## Minimum direct gaps of crystals that contain nitrogen

For 10 crystals that contain nitrogen, the minimum direct gaps were calculated with G0W0@PBE in ABINIT and are given in the table. Relaxation of the structures was done first, with r2SCAN. Unlike the other columns, the mean atomic mass needs no calculation beyond the formula.

\begin{tabular}{lrrr}
\hline
crystal & structure & minimum direct gap (eV) & mean atomic mass (u) \\
\hline
AlGaBN3 & P3m1 & 4.580 & 25 \\
ScInN2 & P3m1 & 2.037 & 47 \\
AlBPN & P3m1 & 2.337 & 21 \\
BN & wurtzite & 10.217 & 12 \\
AlInBN3 & P3m1 & 1.984 & 32 \\
AgNO3 & R3m & 4.765 & 34 \\
ScN & rock salt & 1.779 & 29 \\
AlN & zinc blende & 5.589 & 20 \\
BN & zinc blende & 10.997 & 12 \\
RbTiCuN2 & P-4m2 & 1.453 & 45 \\
\hline
\end{tabular}

- On the whole, as minimum direct gap rises, mean atomic mass falls, with some departures.
- ScInN2 goes against this: its minimum direct gap is larger than that of ScN (2.037 eV against 1.779 eV), yet its mean atomic mass is higher (47 u against 29 u).
- Of all entries, BN (zinc blende) has the largest minimum direct gap, at 10.997 eV, and RbTiCuN2 the smallest, at 1.453 eV.